**Calculated electron affinity, ionisation energy and minimum direct gap for sheets that contain selenium**

This table gives calculated electron affinity, ionisation energy and minimum direct gap of 9 sheets that contain selenium. The calculations were done with r2SCAN in VASP. Structure relaxation had been done beforehand with PBE+D3(BJ).

```
crystal                           form  electron affinity (eV)  ionisation energy (eV)  minimum direct gap (eV)
Y2Se3                         2 layers                     4.7                   6.899                    2.720
GaSe     turned 180°, Se over a hollow                     3.8                   5.709                    1.930
HfSe2                         2 layers                     5.0                   5.782                    1.747
MoSe2                         5 layers                     4.2                   5.107                    1.579
Bi2Se3                    single layer                     4.9                   6.198                    1.575
InSe           turned 180°, Se over In                     4.5                   5.943                    1.513
SnSeS                         3 layers                     5.3                   6.464                    1.303
SnSe2                         5 layers                     5.3                   6.130                    1.126
As2Se3                        2 layers                     4.4                   5.296                    0.962
```

A larger electron affinity tends to come with a higher ionisation energy. SnSe2 and Y2Se3 go against this. SnSe2 has the larger electron affinity (5.3 eV against 4.7 eV), yet its ionisation energy, 6.130 eV, is lower than that of Y2Se3, 6.899 eV.